# Calculated distance to the site's neighbours and density of states near the Fermi level for phosphorus-doped crystals that contain carbon

With PBEsol in VASP 6.6.1, we calculate the distance to the site's neighbours and density of states near the Fermi level of 15 phosphorus-doped crystals that contain carbon and list them below.

```
crystal   crystal structure                     defect  mean distance to neighbours (Å)  DOS within 0.4 eV of the Fermi level (states/eV per atom)
In4CN3                Pm-3m  P-doped, cell of 32 atoms                             2.51                                                       0.30
Zr3CN                   R3c  P-doped, cell of 30 atoms                             2.48                                                       0.60
Zr2CN                  R-3m  P-doped, cell of 28 atoms                             2.46                                                       0.26
Zr2HfCN2              P-3m1  P-doped, cell of 24 atoms                             2.44                                                       0.31
Hf6C5                  C2/m  P-doped, cell of 33 atoms                             2.44                                                       0.25
TaNbC2                 R-3m  P-doped, cell of 28 atoms                             2.42                                                       0.34
Si7C                   Amm2  P-doped, cell of 32 atoms                             2.40                                                       0.13
TiTa2C3               P-3m1  P-doped, cell of 24 atoms                             2.36                                                       0.34
TiNbC2                 R-3m  P-doped, cell of 28 atoms                             2.36                                                       0.33
TiMo3CN3               P3m1  P-doped, cell of 32 atoms                             2.29                                                       0.37
TiC               rock salt  P-doped, cell of 32 atoms                             2.29                                                       0.19
TiW3C2N2               P3m1  P-doped, cell of 32 atoms                             2.29                                                       0.36
Ti2AlC             P6_3/mmc  P-doped, cell of 32 atoms                             2.27                                                       0.43
Si5GeC4                  Cm  P-doped, cell of 30 atoms                             1.83                                                       0.13
SiC                    Pmma  P-doped, cell of 32 atoms                             1.82                                                       0.20
```

Across the table, the density of states near the Fermi level and the distance to the site's neighbours vary without a clear pattern between them. On average, the density of states near the Fermi level is 0.15 states/eV per atom for the 3 crystals that contain silicon and 0.34 states/eV per atom for the others.